For 8 crystals that contain ruthenium, the net spin moments per atom were calculated with vdW-DF-cx in SIESTA. The values are given below. The crystal structures had been relaxed beforehand with PBEsol. Values of mean atomic mass follow directly from the chemical formula. These results do not establish that every crystal listed can be made. Some have been described only on paper.

| crystal | mean atomic mass (u) | net moment per atom (μB) |
|---|---|---|
| KLaHfRuO6 (F-43m) | 55.4 | 0.19 |
| KLaRuSnO6 (F-43m) | 49.4 | 0.20 |
| KLaZrRuO6 (F-43m) | 46.6 | 0.19 |
| CoRuSiGe (Pmn2_1) | 65.2 | 0.10 |
| La2Fe3Ru3Si4 (P2/m) | 71.7 | 0.33 |
| KLaNbRuO6 (F-43m) | 46.8 | 0.03 |
| LaSc2RuO6 (R3) | 42.6 | 0.10 |
| Lu2Fe3Ru3Si4 (P2/m) | 77.8 | 0.34 |

Of all entries, the net spin moment per atom is largest for Lu2Fe3Ru3Si4, at 0.34 μB, and smallest for KLaNbRuO6, at 0.03 μB. A tendency is seen for the net spin moment per atom to be larger in crystals whose mean atomic mass is higher. An exception is CoRuSiGe: its mean atomic mass is higher than that of KLaRuSnO6 (65.2 u against 49.4 u), yet its net spin moment per atom is smaller (0.10 μB against 0.20 μB). The mean atomic mass of KLaZrRuO6 (46.6 u) is close to that of KLaNbRuO6 (46.8 u). Their net spin moments per atom, 0.19 μB and 0.03 μB, differ clearly. Mean net spin moment per atom: 0.14 μB for the 5 crystals that contain oxygen, 0.26 μB for all others.